Table of volume per atom and formation energy for crystals that contain cobalt

The table lists the volume per atom and formation energy of 10 crystals that contain cobalt. All values were calculated with PET-OMat-S in UPET.

```
crystal               volume per atom (Å³)  formation energy (eV/atom)
LaAl4Co (Pmma)                      18.264                      −0.521
TiAl3Co (P3m1)                      15.879                      −0.289
HfCo2Sn (Heusler)                   15.240                      −0.394
NbAl6Co (C2/m)                      15.011                      −0.272
CoCuPt (P3m1)                       13.113                       0.014
Co2NiCuPt2 (Pmn2_1)                 12.780                      −0.060
Co2Si (antifluorite)                12.247                      −0.220
Co3Ir (P4/mmm)                      11.896                       0.059
Fe4Co3Ni (P4/mmm)                   11.470                      −0.021
MnFe2Co2Ni7 (Pmmm)                  11.087                      −0.071
```

LaAl4Co has the largest volume per atom in the table, 18.264 Å³. The smallest volume per atom belongs to MnFe2Co2Ni7, at 11.087 Å³. Where the volume per atom is larger, the formation energy is mostly lower. CoCuPt and MnFe2Co2Ni7 go against this. Although CoCuPt has the larger volume per atom of the two (13.113 Å³ and 11.087 Å³), its formation energy of 0.014 eV/atom is higher than the −0.071 eV/atom of MnFe2Co2Ni7.